**Films with (110) faces: minimum direct gap, surface energy and mean nearest-neighbour distance**

This table holds calculated minimum direct gap, surface energy and mean nearest-neighbour distance for 18 films with (110) faces. The method is r2SCAN, and the program is the unnamed code.

```
crystal        crystal structure    film  minimum direct gap (eV)  surface energy (J/m²)  mean nearest-neighbour distance (Å)
ZnCN2(110)                 I-42d  15.5 Å                      3.8                  0.418                               1.4007
Mg2V2O7(110)                C2/m  15.1 Å                      3.1                  0.682                               1.7661
LuVO4(110)              I4_1/amd   5.0 Å                      3.4                  0.930                               1.7870
Ca2Ge3O8(110)               C2/m   5.1 Å                      3.8                  0.896                               1.8388
GeO2(110)                 rutile  12.5 Å                      2.3                  1.152                               1.8391
TiO2(110)               P4_2/mnm  16.2 Å                      2.0                  0.791                               1.8909
BAs(110)             zinc blende  15.3 Å                      1.7                  1.600                               2.0490
NbN(110)                  I4_1md   5.1 Å                      0.4                  2.958                               2.1153
Sc4InN5(110)              I4/mmm   6.8 Å                      1.4                  1.260                               2.2059
AgGaS2(110)                I-42d  14.0 Å                      2.0                  0.462                               2.3191
GaP(110)             zinc blende  17.5 Å                      2.0                  0.922                               2.3446
Li2S(110)           antifluorite   8.1 Å                      4.1                  0.580                               2.3996
AlAgSe2(110)               I-42d  10.7 Å                      2.2                  0.421                               2.4196
InAgSe2(110)               I-42d  13.1 Å                      1.2                  0.348                               2.5830
CdSiBi2(110)               I-42d   4.6 Å                      0.6                  0.338                               2.6585
Ba4P2O(110)                 Cmce   9.7 Å                      1.2                  0.602                               2.7919
InSb(110)            zinc blende  18.2 Å                      0.6                  0.443                               2.8278
CaMgGe(110)         half-Heusler  14.4 Å                      0.9                  0.787                               2.8511
```

The mean nearest-neighbour distance ranges from 1.4007 Å for ZnCN2(110) up to 2.8511 Å for CaMgGe(110). Crystals with a larger minimum direct gap mostly have a smaller mean nearest-neighbour distance. Compare Li2S(110) and TiO2(110). The minimum direct gap of Li2S(110) is larger, 4.1 eV against 2.0 eV, but its mean nearest-neighbour distance is larger: 2.3996 Å against 1.8909 Å.